The table below lists the change in volume per atom and distance to the site's neighbours of 11 tellurium-doped crystals, as I calculated them with PET-OMat-S in UPET 0.3.1.

```
crystal    crystal structure                      defect  change in volume (%)  mean distance to neighbours (Å)
AlP                 wurtzite  Te-doped, cell of 36 atoms                  1.76                            2.669
Ga7Sb3P4                  Cm  Te-doped, cell of 28 atoms                  0.77                            2.745
In3AsPN                 P3m1  Te-doped, cell of 54 atoms                  1.01                            2.827
In3SbAsP                Imm2  Te-doped, cell of 30 atoms                  0.57                            2.926
In7As4P3                  R3  Te-doped, cell of 28 atoms                  2.15                            2.915
Mg2SeS                 P-4m2  Te-doped, cell of 32 atoms                  1.55                            2.749
In2O3                   R-3c  Te-doped, cell of 40 atoms                  1.22                            2.215
YS                 rock salt  Te-doped, cell of 32 atoms                  2.58                            2.962
Al2Ga3As5                R3m  Te-doped, cell of 30 atoms                  2.09                            2.728
Na3ClO                 Pm-3m  Te-doped, cell of 40 atoms                  1.88                            3.194
Al2GaAs2P               P3m1  Te-doped, cell of 24 atoms                  2.39                            2.689
```

There is no clear tendency linking the distance to the site's neighbours with the change in volume per atom among these crystals. In distance to the site's neighbours, Te-doped In3SbAsP and Te-doped YS are almost equal, at 2.926 Å and 2.962 Å. In change in volume per atom they are not, at 0.57 % and 2.58 %.